Below are density of states near the Fermi level and Fermi velocity for 6 crystals with the fcc structure, as obtained from calculations with PBEsol in PySCF 2.15.1. Prior to these calculations, all structures had been relaxed with PBE.

| crystal | DOS within 0.2 eV of the Fermi level (states/eV per atom) | mean Fermi velocity (×10⁵ m/s) |
|---|---|---|
| Yb | 2.629 | 1.177 |
| Pd | 2.238 | 2.797 |
| Cr | 1.831 | 3.207 |
| Ca | 1.271 | 4.045 |
| Mo | 1.260 | 5.391 |
| Ag | 0.274 | 13.978 |

Density of states near the Fermi level and Fermi velocity place the crystals in opposite orders, with no exceptions.